### Comparison of crystals of three elements by effective hole mass, band gap and volume per atom

The 10 crystals of three elements in the table were treated with LDA in VASP, and their effective hole mass, band gap and volume per atom are given as calculated.

| crystal | hole mass (mₑ) | band gap (eV) | volume per atom (Å³) |
|---|---|---|---|
| AlGaO3 (C2/m) | 4.0 | 3.358 | 9.6 |
| AlGa4N5 (R3m) | 0.5 | 2.243 | 10.9 |
| Ti3Si5C8 (P-4) | 1.4 | 0.946 | 11.1 |
| Sc2ZnO4 (spinel) | 0.9 | 2.970 | 11.4 |
| SrSnO3 (P4/mbm) | 0.9 | 1.938 | 12.9 |
| LuAuO2 (P6_3/mmc) | 0.6 | 2.375 | 15.0 |
| Ga4AsP3 (Amm2) | 0.2 | 1.195 | 20.2 |
| MgZnSe2 (P6_3mc) | 0.3 | 1.589 | 23.5 |
| Al2SbAs (R3m) | 0.2 | 0.431 | 25.6 |
| Mg4GeBr4 (P-43m) | 0.3 | 0.607 | 28.1 |

Among these crystals, the band gap is largest for AlGaO3 (3.358 eV) and smallest for Al2SbAs (0.431 eV). The band gap broadly decreases as the volume per atom increases across the table. LuAuO2 is an exception: its volume per atom is larger than that of Ti3Si5C8 (15.0 Å³ against 11.1 Å³), yet its band gap is larger (2.375 eV against 0.946 eV). The same irregularity appears for Sc2ZnO4 relative to AlGa4N5: a larger volume per atom of 11.4 Å³, compared with 10.9 Å³, goes with a larger band gap of 2.970 eV, compared with 2.243 eV. AlGa4N5 and Ti3Si5C8 are almost alike in volume per atom, at 10.9 Å³ and 11.1 Å³, while their values of band gap, 2.243 eV and 0.946 eV, are well apart.